The table lists the shear modulus and longitudinal speed of sound of 18 crystals of space group Cm. All values were calculated with PET-OMat-S in UPET.

| crystal | shear modulus (GPa) | longitudinal speed of sound (km/s) |
|---|---|---|
| Ta2W4C5N | 231.9 | 6.6 |
| Ta2W3MoC6 | 213.1 | 6.7 |
| ZrTi6C2N5 | 165.3 | 9.3 |
| Nb4C4N | 146.6 | 8.0 |
| SiGe5C4 | 108.6 | 7.3 |
| CoNi2RhRu | 103.5 | 5.7 |
| MnCoNi2B2 | 93.0 | 6.6 |
| Al4Ga4SbN7 | 70.4 | 6.5 |
| In6PN5 | 43.7 | 5.1 |
| ZrSi5Ge4C2 | 38.5 | 5.8 |
| Ga5InSb3P3 | 32.5 | 4.4 |
| AlInB2Sb4 | 28.4 | 4.2 |
| Sc2FeSbO6 | 24.8 | 4.9 |
| Li2AlGa2Sn | 17.8 | 4.0 |
| GaAgHg2Se3S | 16.0 | 3.2 |
| MgZnCd4Te6 | 13.9 | 3.2 |
| In4AuSb5 | 8.2 | 2.9 |
| NbBiSe4 | 5.9 | 1.9 |

Sort the crystals by longitudinal speed of sound. The shear modulus then mostly grows as well. So a higher longitudinal speed of sound tends to mean a higher shear modulus. The trend fails for Nb4C4N and Ta2W4C5N. Their longitudinal speed of sound values are 8.0 km/s and 6.6 km/s. Their shear modulus values are 146.6 GPa and 231.9 GPa. The shear modulus of Nb4C4N is lower, although its longitudinal speed of sound is higher. The tendency fails for Al4Ga4SbN7 and CoNi2RhRu too. For Al4Ga4SbN7, the longitudinal speed of sound is 6.5 km/s. For CoNi2RhRu, it is 5.7 km/s. So Al4Ga4SbN7 has the higher longitudinal speed of sound. But the shear modulus of Al4Ga4SbN7 is 70.4 GPa, and that of CoNi2RhRu is 103.5 GPa. The shear modulus of Al4Ga4SbN7 is therefore lower.